I calculated the volume per atom and density of states near the Fermi level of 15 crystals that contain copper with PBEsol in Quantum ESPRESSO, and the results are in the table below. The mean atomic mass is given by the formula alone, so it is not a calculated result.

| crystal | structure | volume per atom (Å³) | mean atomic mass (u) | DOS within 0.2 eV of the Fermi level (states/eV per atom) |
|---|---|---|---|---|
| CuAgAuSn | F-43m | 17.003 | 122 | 0.23 |
| AlCuPt | half-Heusler | 15.305 | 95 | 0.40 |
| Cu3Ag3Sn2 | Pm | 16.058 | 94 | 0.37 |
| Cu2PdSn | F-43m | 14.569 | 88 | 0.31 |
| Zr3Cu2Rh | Cmmm | 16.939 | 84 | 0.88 |
| SrNiCuAs2 | I-4m2 | 17.643 | 72 | 0.38 |
| Ti2CuAg | P4/mmm | 15.005 | 67 | 1.25 |
| Cu3As | Cu3Au type | 12.507 | 66 | 0.29 |
| CoNiCu2 | R-3m | 10.791 | 61 | 0.93 |
| Co3NiCu | R3m | 10.565 | 60 | 0.90 |
| InCu3O2 | R-3m | 15.246 | 56 | 0.09 |
| Mn6AlCuC2 | P4/mmm | 10.715 | 44 | 0.75 |
| Al2CoCu | P2/m | 12.421 | 44 | 0.55 |
| TiAl2Cu | Pmn2_1 | 14.461 | 41 | 0.53 |
| Li4CuAsF3 | P6/mmm | 12.634 | 25 | 0.44 |

Of all the crystals here, SrNiCuAs2 has the largest volume per atom (17.643 Å³), while Co3NiCu has the smallest (10.565 Å³). On the whole, the volume per atom tends to be larger where the mean atomic mass is higher. This does not hold for Co3NiCu and Li4CuAsF3. Although Co3NiCu has a higher mean atomic mass, 60 u against 25 u, its volume per atom of 10.565 Å³ is smaller than the 12.634 Å³ of Li4CuAsF3.